## Calculated density, density of states near the Fermi level and mean nearest-neighbour distance of crystals of three elements

Given below are density, density of states near the Fermi level and mean nearest-neighbour distance of 12 crystals of three elements, as calculated with r2SCAN using VASP.

| crystal | structure | density (g/cm³) | DOS within 0.2 eV of the Fermi level (states/eV per atom) | mean nearest-neighbour distance (Å) |
|---|---|---|---|---|
| FeCO3 | R-3c | 4.0 | 0.8 | 1.459 |
| Al3WN2 | Imm2 | 7.1 | 0.4 | 1.955 |
| MgAlB4 | Immm | 3.0 | 0.1 | 1.970 |
| PdPb2O3 | Immm | 10.1 | 0.1 | 2.193 |
| HfNb3N4 | Pm-3m | 9.6 | 0.4 | 2.232 |
| Zr2Hf3C5 | C2/m | 10.2 | 0.1 | 2.323 |
| Ti3VSi4 | Pm | 4.5 | 0.5 | 2.455 |
| NiCu3Ru | I4mm | 9.9 | 0.9 | 2.501 |
| HfSiGe | F222 | 9.2 | 0.3 | 2.665 |
| In2AuSb3 | Imm2 | 6.6 | 0.4 | 2.724 |
| CsZnBi | P4/nmm | 6.3 | 0.1 | 3.187 |
| La6SnPb | P4/mmm | 7.4 | 1.3 | 3.566 |

Knowing the density of a crystal here says little about its mean nearest-neighbour distance. The mean density is 9.7 g/cm³ for the 3 crystals that contain hafnium and 6.5 g/cm³ for all others.